Work function and density of states near the Fermi level of films with (110) faces

Below are the work function and density of states near the Fermi level of 8 films with (110) faces. We calculated them with PBEsol, using GPAW. The structures were relaxed beforehand with PBE.

```
crystal,crystal structure,film,work function (eV),DOS within 0.2 eV of the Fermi level (states/eV per atom)
IrRu(110),P4/mmm,9.6 Å,5.323,1.327
TiCoAuMo(110),P4mm,4.5 Å,4.562,1.289
Nb3Mo4(110),C2/m,9.2 Å,3.852,1.030
NbVC2(110),P4/mmm,6.5 Å,3.865,0.637
TaSi2(110),I4/mmm,9.3 Å,4.175,0.594
PbBi(110),P4/mmm,5.0 Å,3.504,0.471
InAuPdPt(110),Pmm2,4.8 Å,4.926,0.370
LiInO(110),–,"9 Å, In at the surface",4.194,0.164
```

IrRu(110) has the highest density of states near the Fermi level in the table, at 1.327 states/eV per atom. LiInO(110) has the lowest density of states near the Fermi level, at 0.164 states/eV per atom. Sorting by density of states near the Fermi level does not sort by work function. In this set they seem unrelated.